# Crystals that contain zinc: band gap and volume per atom

The table lists the band gap and volume per atom of 8 crystals that contain zinc, calculated with PBE in VASP 6.6.1. The mean atomic mass is not a calculated quantity. It follows directly from the chemical formula.

| crystal | structure | band gap (eV) | volume per atom (Å³) | mean atomic mass (u) |
|---|---|---|---|---|
| Zn3P2O8 | C2/c | 3.42 | 13.754 | 30 |
| CaZn3O4 | Cm | 1.31 | 13.652 | 38 |
| ZnGa2Cd2GeO8 | Cm | 0.58 | 12.211 | 45 |
| ZnSnAsP | Pmm2 | 0.00 | 24.709 | 72 |
| Zn4CdTe4S | Imm2 | 0.88 | 28.686 | 92 |
| ZnSiTe3 | R3c | 0.00 | 27.047 | 95 |
| ZnCdTeSe | I2_12_12_1 | 0.68 | 29.590 | 96 |
| ZnPt5As | P4/mmm | 0.00 | 16.070 | 159 |

Crystals with a larger band gap tend to have a lower mean atomic mass. ZnCdTeSe deviates from this trend: its band gap (0.68 eV) exceeds that of ZnSnAsP (0.00 eV), yet its mean atomic mass (96 u) is higher than that of ZnSnAsP (72 u). For the subset of 3 crystals that contain oxygen, the mean band gap is 1.77 eV. For the remaining crystals it is 0.31 eV.

As is usual for PBE, the calculated band gaps are expected to fall below measured ones. It is not established by these calculations that all listed crystals can be synthesised, and some of them exist only as models.